Point defects in crystals that contain niobium compared by distance to the site's neighbours, density of states near the Fermi level and change in volume per atom

Calculations with SCAN in VASP 6.6.1 supplied the distance to the site's neighbours, density of states near the Fermi level and change in volume per atom for the 13 point defects in crystals that contain niobium listed here.

```
crystal   crystal structure                      defect  mean distance to neighbours (Å)  DOS within 0.4 eV of the Fermi level (states/eV per atom)  change in volume (%)
TaNbN2                P-3m1                       25% S                             2.51                                                        0.4                   9.6
TaNbCN                 P3m1                       25% P                             2.36                                                        0.4                   5.7
Nb3Al                 Pm-3n                      25% Mg                             2.97                                                        1.2                   1.3
Ta3Nb2                 C2/m  Pb-doped, cell of 25 atoms                             2.96                                                        1.0                   1.2
Nb2PN              P6_3/mmc                    12.5% Se                             2.73                                                        0.5                   1.0
Ta5NbC6                P2/m  Hf-doped, cell of 24 atoms                             2.26                                                        0.3                   0.8
NbN                 WC type  Zr-doped, cell of 36 atoms                             2.27                                                        0.2                   0.7
NbCrO4                I-4m2                       25% N                             1.96                                                        0.1                   0.4
Ta3Nb5N8               P3m1                     12.5% O                             2.30                                                        0.2                   0.4
Nb4O5              P4_2/nmc                       10% N                             2.13                                                        0.4                  -0.4
NbS                 WC type                      25% Ta                             2.51                                                        0.6                  -0.6
NbAl                   Cmmm                    16.7% Zn                             2.86                                                        0.5                  -0.8
NbO                   Pm-3m                     16.7% W                             2.07                                                        0.4                  -1.3
```

Broadly speaking, distance to the site's neighbours and density of states near the Fermi level increase together in this table. The tendency does not hold everywhere. For Ta3Nb5N8 with 12.5% O, the distance to the site's neighbours is 2.30 Å, above the 2.07 Å of NbO with 16.7% W, but the density of states near the Fermi level of Ta3Nb5N8 with 12.5% O, 0.2 states/eV per atom, is lower than that of NbO with 16.7% W, 0.4 states/eV per atom.